Elastic constant C44 and density calculated for crystals that contain silicon

The table below lists the elastic constant C44 and density of 12 crystals that contain silicon, all calculated with r2SCAN in the unnamed code.

```
crystal                C44 (GPa)  density (g/cm³)
Si7SnC8 (F-43m)              224            3.886
VSi2 (P6_222)                146            4.746
Mg4SiGeO8 (F-43m)            130            3.988
ZnNi2Si (Heusler)             98            7.870
Ta3Si (Pm-3n)                 67           14.310
LaTaSi2O8 (I-4m2)             61            5.910
TiNb2SiC4 (P3m1)              58            4.973
Sr3TaGa3Si2O14 (P321)         55            5.107
Ca6SiSnN2 (Fm-3m)             47            3.049
TiSiO4 (F-43m)                37            1.893
SrMg2Si2 (P-3m1)              23            2.444
Li2HgSiTe4 (I-42m)            13            5.109
```

The highest elastic constant C44 in the table belongs to Si7SnC8 (224 GPa), the lowest to Li2HgSiTe4 (13 GPa). In this set of crystals, knowing the density tells us little about the elastic constant C44. The two show no clear connection.